For 6 crystals that contain sulfur, we calculated the density of states near the Fermi level, net spin moment per atom and degree of spin polarisation near the Fermi level with RPBE in GPAW 26.7.0, and the results are collected below. Before these calculations, all structures had been relaxed using PBE+D3(BJ).

```
crystal          DOS within 0.2 eV of the Fermi level (states/eV per atom)  net moment per atom (μB)  degree of spin polarisation (%)
LiRu3S6 (P-3m1)                                                        1.1                      0.07                                8
Re2TeS3 (P3m1)                                                         0.7                      0.06                               14
V2Se2S (P-3m1)                                                         0.7                      0.80                              100
VPtS4 (P2/m)                                                           0.4                      0.18                               74
HfVSe3S (P3m1)                                                         0.3                      0.17                               67
VWSe2S2 (P-6m2)                                                        0.2                      0.14                                9
```

Broadly speaking, crystals whose degree of spin polarisation near the Fermi level is higher mostly have a larger net spin moment per atom too. One exception is Re2TeS3 against LiRu3S6: Re2TeS3 has the higher degree of spin polarisation near the Fermi level (14 % against 8 %), yet its net spin moment per atom is smaller, at 0.06 μB compared with 0.07 μB. V2Se2S has the largest net spin moment per atom in the table, at 0.80 μB, while Re2TeS3 has the smallest net spin moment per atom, at 0.06 μB.